# Density and volume per atom of crystals of space group Pm-3m

I calculated the density and volume per atom of 14 crystals of space group Pm-3m with PBE in VASP 6.6.1, and the table below lists the results. The mean atomic mass is not a result of the calculations. It follows from the formula.

| crystal | mean atomic mass (u) | density (g/cm³) | volume per atom (Å³) |
|---|---|---|---|
| Rb4O | 71.6 | 2.5 | 46.9 |
| K4I3Br | 77.1 | 2.9 | 44.4 |
| Gd | 157.2 | 7.5 | 34.7 |
| Hf2Sb3 | 144.5 | 7.5 | 31.8 |
| CaPd3I | 97.2 | 6.3 | 25.5 |
| Na4WGe3 | 61.7 | 4.1 | 24.9 |
| BeAl6 | 24.4 | 2.0 | 20.4 |
| Rh3Mo4 | 98.9 | 9.0 | 18.2 |
| MgFe3O | 41.6 | 3.8 | 17.9 |
| Ge2F3 | 40.5 | 3.9 | 17.0 |
| PdGe3F4 | 50.0 | 5.2 | 15.9 |
| Na3AlO3 | 20.6 | 2.9 | 11.7 |
| YbB6 | 34.0 | 5.6 | 10.0 |
| Li3TiO3 | 16.7 | 2.9 | 9.5 |

The volume per atom of Rb4O, 46.9 Å³, is the largest volume per atom here, while that of Li3TiO3, 9.5 Å³, is the smallest volume per atom. As a rough rule, a higher mean atomic mass comes with a larger volume per atom in these crystals. Compare PdGe3F4 and BeAl6. The mean atomic mass of PdGe3F4 is higher (50.0 u against 24.4 u), and still its volume per atom is smaller (15.9 Å³ against 20.4 Å³). Hf2Sb3 and Rb4O likewise do not fit. I get a higher mean atomic mass for Hf2Sb3 (144.5 u) than for Rb4O (71.6 u), and still the volume per atom of Hf2Sb3 (31.8 Å³) is smaller than that of Rb4O (46.9 Å³).